Here you find 8 crystals that contain nitrogen with their bulk modulus and effective electron mass, all calculated with vdW-DF-cx using SIESTA.

| crystal | structure | bulk modulus (GPa) | electron mass (mₑ) |
|---|---|---|---|
| ScInN2 | R-3m | 189 | 0.66 |
| BN | wurtzite | 380 | 0.41 |
| Sc2AlN3 | I-4m2 | 160 | 0.64 |
| ZnSiN2 | P3m1 | 177 | 0.23 |
| GaAlN2 | P3m1 | 189 | 0.22 |
| Sc2AlInN4 | P4/mmm | 192 | 0.29 |
| AlN | wurtzite | 198 | 0.36 |
| GaN | wurtzite | 185 | 0.15 |

- No crystal in the table has a bulk modulus above that of BN (380 GPa) or below that of Sc2AlN3 (160 GPa).
- Among these crystals, knowing the bulk modulus tells me little about the effective electron mass.
- With bulk modulus values of 189 GPa and 192 GPa, ScInN2 and Sc2AlInN4 are hard to tell apart by bulk modulus. Their effective electron mass separates them clearly, 0.66 mₑ against 0.29 mₑ.
- Take the series BN 380 GPa, AlN 198 GPa, GaN 185 GPa. One element goes down its group step by step, and each step lowers the bulk modulus.